### Computed minimum direct gaps for crystals that contain oxygen

This table collects PBE results for the minimum direct gaps of 13 crystals that contain oxygen. I performed the calculations with Quantum ESPRESSO 7.5. The mean atomic mass in the table is not a result of the calculations but follows directly from each formula.

```json
[
  {"crystal": "RbZr2BiO6", "structure": "P4/mmm", "mean atomic mass (u)": 57.29, "minimum direct gap (eV)": 2.56},
  {"crystal": "Nb2O5", "structure": "Pmmn", "mean atomic mass (u)": 37.97, "minimum direct gap (eV)": 3.10},
  {"crystal": "NbBiO4", "structure": "P2/c", "mean atomic mass (u)": 60.98, "minimum direct gap (eV)": 2.28},
  {"crystal": "LaGa2BiO6", "structure": "P4/mmm", "mean atomic mass (u)": 58.33, "minimum direct gap (eV)": 2.74},
  {"crystal": "MgCd2O3", "structure": "Imm2", "mean atomic mass (u)": 49.52, "minimum direct gap (eV)": 0.53},
  {"crystal": "Zr3GeO8", "structure": "P-4m2", "mean atomic mass (u)": 39.52, "minimum direct gap (eV)": 1.02},
  {"crystal": "Zr2HfTiO8", "structure": "Pmm2", "mean atomic mass (u)": 44.73, "minimum direct gap (eV)": 2.30},
  {"crystal": "Ba2ScTaO6", "structure": "P4/mmm", "mean atomic mass (u)": 59.66, "minimum direct gap (eV)": 1.31},
  {"crystal": "MgSn2O3", "structure": "P2_1/m", "mean atomic mass (u)": 51.62, "minimum direct gap (eV)": 2.04},
  {"crystal": "Sc2HfGeO7", "structure": "Cmc2_1", "mean atomic mass (u)": 41.18, "minimum direct gap (eV)": 1.83},
  {"crystal": "Nb2Cd2O7", "structure": "Fd-3m", "mean atomic mass (u)": 47.51, "minimum direct gap (eV)": 2.34},
  {"crystal": "LuScO3", "structure": "P-3m1", "mean atomic mass (u)": 53.58, "minimum direct gap (eV)": 4.02},
  {"crystal": "Li2TaNbO6", "structure": "Cm", "mean atomic mass (u)": 38.37, "minimum direct gap (eV)": 3.31}
]
```

The minimum direct gap ranges from 0.53 eV for MgCd2O3 to 4.02 eV for LuScO3. Sorting the crystals by mean atomic mass reveals no clear pattern in the minimum direct gap.